The table lists the density, transverse speed of sound and Poisson's ratio of 13 crystals with the zinc-blende structure, calculated with LDA in CP2K 2026.2.

| crystal | density (g/cm³) | transverse speed of sound (km/s) | Poisson's ratio |
|---|---|---|---|
| InN | 7.00 | 2.812 | 0.3299 |
| HgSe | 8.25 | 1.345 | 0.3797 |
| BN | 3.58 | 10.635 | 0.1170 |
| CdTe | 5.94 | 1.600 | 0.3488 |
| NiSe | 6.50 | 1.399 | 0.4468 |
| GaN | 6.19 | 4.214 | 0.2662 |
| HgTe | 8.03 | 1.346 | 0.3584 |
| ScN | 3.53 | 3.600 | 0.3686 |
| SnC | 7.12 | 3.843 | 0.2080 |
| ZnTe | 5.86 | 2.120 | 0.2944 |
| AlN | 3.35 | 6.187 | 0.2398 |
| GaBi | 7.56 | 1.804 | 0.2738 |
| BAs | 5.38 | 5.018 | 0.1410 |

The highest and lowest values of the density are those of HgSe (8.25 g/cm³) and AlN (3.35 g/cm³). Where the density is higher, the transverse speed of sound is mostly lower.

SnC and CdTe are one exception. SnC has the higher density of the two, 7.12 g/cm³ compared with 5.94 g/cm³, while its transverse speed of sound, 3.843 km/s, is higher than that of CdTe, 1.600 km/s. Another exception concerns GaN and ScN. The density of GaN, 6.19 g/cm³, is higher than that of ScN, 3.53 g/cm³, yet the transverse speed of sound of GaN, 4.214 km/s, is higher than that of ScN, 3.600 km/s.